### Band gaps of crystals of three elements

Below are the band gaps of 11 crystals of three elements. The calculations used LAK as implemented in VASP 6.6.1. Before the calculations, each structure was relaxed using PBEsol. The mean atomic mass is not a calculated result. It follows directly from the formula.

| crystal | structure | band gap (eV) | mean atomic mass (u) |
|---|---|---|---|
| CdTiO3 | R-3 | 3.71 | 42 |
| YCuO2 | P6_3/mmc | 3.03 | 46 |
| Ga3AsP2 | Imm2 | 2.08 | 58 |
| Ga5As3P2 | Imm2 | 1.94 | 64 |
| AlInAs2 | P-4m2 | 1.59 | 73 |
| ZrSiC2 | P3m1 | 1.31 | 36 |
| K2NaAs | P6_3/mmc | 0.86 | 44 |
| Ru4Si3Ge | R3 | 0.36 | 70 |
| MgCd2Te3 | Immm | 0.00 | 105 |
| Ta3NbNi8 | P3m1 | 0.00 | 92 |
| AlRhIr | P3m1 | 0.00 | 107 |

Compared pair by pair, the crystal whose band gap is larger usually has the lower mean atomic mass. YCuO2 and ZrSiC2 run counter to this tendency. The band gap of YCuO2 (3.03 eV) exceeds that of ZrSiC2 (1.31 eV), whereas the mean atomic mass of YCuO2 (46 u) is higher than that of ZrSiC2 (36 u). Also compare Ga5As3P2 with K2NaAs. Although the band gap of Ga5As3P2 is larger (1.94 eV versus 0.86 eV), its mean atomic mass is higher (64 u versus 44 u).